# Calculated Young's modulus and maximum zone-centre phonon frequency without LO shift of crystals that contain selenium

Each of the 12 crystals that contain selenium below is given with its Young's modulus and maximum zone-centre phonon frequency without LO shift. These were calculated with LDA in CP2K.

```
crystal       structure  Young's modulus (GPa)  max. phonon at Γ, no LO shift (cm⁻¹)
Ge2Sn2TeSe3      P4/mmm                   94.0                                146.86
Sn4TeSe2S          Pmmm                   73.1                                168.70
BiSbTeSe2          P2/m                   68.8                                180.50
SnSb2Te2Se2         R3m                   67.5                                181.49
Bi2Sb4Te3Se6       C2/m                   70.2                                184.78
Bi4Se5S            C2/m                   69.6                                196.09
SbAsTeSe2           R3m                   79.9                                207.84
SnSe2         CdI2 type                   52.4                                244.82
CrAgTeSe            R3m                   66.6                                259.60
In4TeSeS2          P3m1                   40.7                                265.53
Sn3Se4S2             Cm                   55.8                                298.33
GeSeS              C2/m                   55.4                                348.26
```

The Young's modulus ranges from 40.7 GPa for In4TeSeS2 to 94.0 GPa for Ge2Sn2TeSe3. The maximum zone-centre phonon frequency without LO shift and the Young's modulus tend to run opposite. A higher maximum zone-centre phonon frequency without LO shift usually comes with a lower Young's modulus.

Not every pair fits. For SbAsTeSe2 the maximum zone-centre phonon frequency without LO shift is 207.84 cm⁻¹, for BiSbTeSe2 it is 180.50 cm⁻¹, so SbAsTeSe2 has the higher maximum zone-centre phonon frequency without LO shift. Its Young's modulus, 79.9 GPa, is still higher than that of BiSbTeSe2, 68.8 GPa. Of these crystals, 5 contain sulfur. Their mean Young's modulus is 58.9 GPa, against 71.3 GPa for the others.